Here we have calculated the band gaps for 10 crystals of space group Pmm2 that contain arsenic, using G0W0@PBE as the method and VASP as the program, and collected the results in a table. The structures used here were not relaxed with the same method but had been relaxed beforehand with r2SCAN. We should keep in mind that the mean atomic mass is fixed by the formula and is therefore not a calculated result.

```json
[
  {"crystal": "Al3InAsP3", "mean atomic mass (u)": 45, "band gap (eV)": 1.983},
  {"crystal": "Al4As3P", "mean atomic mass (u)": 45, "band gap (eV)": 1.954},
  {"crystal": "Al4SbAs3", "mean atomic mass (u)": 57, "band gap (eV)": 1.476},
  {"crystal": "AlGa5As4P2", "mean atomic mass (u)": 61, "band gap (eV)": 1.867},
  {"crystal": "AlInAsP", "mean atomic mass (u)": 62, "band gap (eV)": 1.702},
  {"crystal": "GaInAsP", "mean atomic mass (u)": 73, "band gap (eV)": 0.867},
  {"crystal": "AlIn3As2P2", "mean atomic mass (u)": 73, "band gap (eV)": 1.118},
  {"crystal": "GaIn3As2P2", "mean atomic mass (u)": 78, "band gap (eV)": 0.702},
  {"crystal": "AlIn5As4P2", "mean atomic mass (u)": 80, "band gap (eV)": 0.710},
  {"crystal": "AlInSbAs", "mean atomic mass (u)": 85, "band gap (eV)": 0.672}
]
```

If we sort the table by band gap, Al3InAsP3 comes out on top with 1.983 eV, and AlInSbAs sits at the bottom with 0.672 eV. The mean atomic mass and the band gap generally move in opposite directions here: where the mean atomic mass is higher, the band gap is usually smaller. The comparison of AlGa5As4P2 with Al4SbAs3 goes against the trend. Although AlGa5As4P2 has the higher mean atomic mass of the two, 61 u rather than 57 u, its band gap is larger: 1.867 eV against 1.476 eV.